Net spin moments per atom for crystals of four elements

Set: 16 crystals of four elements. Quantities: net spin moments per atom. Source: PBEsol calculations in VASP. The crystal structures were relaxed beforehand with PBE. The column of mean atomic mass needs no calculation. The formula fixes it.

```
crystal,net moment per atom (μB),mean atomic mass (u)
BaFeSnTe4 (I-4),0.574,117
Co3Ag3Au2Sn4 (P2/m),0.185,114
CoAgSnSb (Pmn2_1),0.129,102
MnCoNiPt (P4/mmm),1.308,92
Mn2CoAgSb2 (R3m),1.339,87
CaCoAgAs2 (I-4m2),0.000,71
ZrRuPb2O6 (P4/mmm),0.189,70
LaCeAl2Si2 (Imm2),0.155,65
FeCoMo4B4 (P4/m),0.197,54
MgCd2Co3O6 (Cm),0.757,43
Cr4GaCuS8 (F-43m),0.847,43
Cr4AlCuS8 (F-43m),0.857,40
Cr4FeCoB4 (P4/m),0.234,37
SrCaVO4 (I4mm),0.120,35
ZrTi2NbO8 (Imm2),0.060,34
Al3Fe3S4O4 (R3m),0.731,31
```

The mean atomic mass gives no useful guide to the net spin moment per atom for these crystals. Of all entries, Mn2CoAgSb2 shows the largest net spin moment per atom, 1.339 μB. At the other end is CaCoAgAs2, with 0.000 μB. The 3 crystals that contain sulfur have a mean net spin moment per atom of 0.812 μB. The rest average 0.404 μB.